For 18 crystals that contain niobium I calculated the net spin moments per atom with rSCAN, running the calculations in VASP 6.6.1. The results are in the table that follows. The geometries were fixed in advance by a relaxation with PBEsol, and these calculations used them as they were. The mean atomic mass is not a result of the calculations. It follows from the formula.

```
crystal      structure  mean atomic mass (u)  net moment per atom (μB)
TiNb2VSe8           Cm                  76.4                     0.161
Nb3Co3SiGe2      P-62m                  69.9                     0.265
NbZn2Ni9        P4/mmm                  62.7                     0.183
NbFeCoSi         F-43m                  58.9                     0.499
Ta2NbVO8          Cmmm                  52.8                     0.302
Hf2TiNbO8         Pmmm                  52.1                     0.040
Nb4CrN5          P-6m2                  49.4                     0.096
Nb2VN3            Immm                  46.5                     0.271
ZrNbVN3           Imm2                  46.2                     0.281
ZrHfTiNbO8        Pmmm                  44.9                     0.041
NbRuO4            Cmmm                  43.0                     0.178
TiNbCrN3         P-3m1                  39.1                     0.387
TiNbCrN3          P3m1                  39.1                     0.403
Nb2CoO6       P4_2/mnm                  37.9                     0.333
Zr2TiNbO8         Pmmm                  37.6                     0.042
TiNb2O6          P-3m1                  36.6                     0.067
TiNb2VO8            Cm                  34.4                     0.181
TiNbO4           I-4m2                  34.1                     0.109
```

If I sort the crystals by mean atomic mass, the net spin moments per atom show no clear pattern along the list. The mean net spin moment per atom is 0.366 μB for the 3 crystals that contain cobalt and 0.183 μB for all other crystals here.